Here are minimum optical phonon frequency and density for 13 crystals that contain rubidium. None of these are measured. They were calculated with PBEsol in Quantum ESPRESSO 7.5.

<table>
<tr><th>crystal</th><th>structure</th><th>min. optical phonon at Γ (cm⁻¹)</th><th>density (g/cm³)</th></tr>
<tr><td>RbZnF3</td><td>cubic perovskite</td><td>117</td><td>4.99</td></tr>
<tr><td>RbBiO3</td><td>cubic perovskite</td><td>106</td><td>7.33</td></tr>
<tr><td>RbNbS3</td><td>Amm2</td><td>82</td><td>3.87</td></tr>
<tr><td>Rb2NaRhF6</td><td>Fm-3m</td><td>63</td><td>4.47</td></tr>
<tr><td>Rb2GeF6</td><td>Fm-3m</td><td>51</td><td>3.82</td></tr>
<tr><td>RbAgI2</td><td>P-3m1</td><td>48</td><td>5.24</td></tr>
<tr><td>RbCaInP2</td><td>P-4m2</td><td>47</td><td>3.03</td></tr>
<tr><td>RbClO4</td><td>P4_2/nmc</td><td>36</td><td>2.91</td></tr>
<tr><td>Rb2S</td><td>P6_3/mmc</td><td>25</td><td>3.55</td></tr>
<tr><td>CsRbIBr</td><td>P4/mmm</td><td>24</td><td>3.64</td></tr>
<tr><td>Rb2PtBr6</td><td>Fm-3m</td><td>20</td><td>5.04</td></tr>
<tr><td>RbPbBr3</td><td>cubic perovskite</td><td>-34</td><td>4.42</td></tr>
<tr><td>RbTlH2</td><td>P4/mmm</td><td>-169</td><td>6.23</td></tr>
</table>

Sorting by density gives no clear order in minimum optical phonon frequency. The two look unrelated in this set. RbZnF3 has the highest minimum optical phonon frequency, at 117 cm⁻¹. RbTlH2 has the lowest, at -169 cm⁻¹.

The table lists phonon frequencies. Negative numbers here mark imaginary frequencies. These show that the structure is unstable in this form. Not all of these crystals need to exist in practice. Calculations like these do not settle that, and some are only on paper.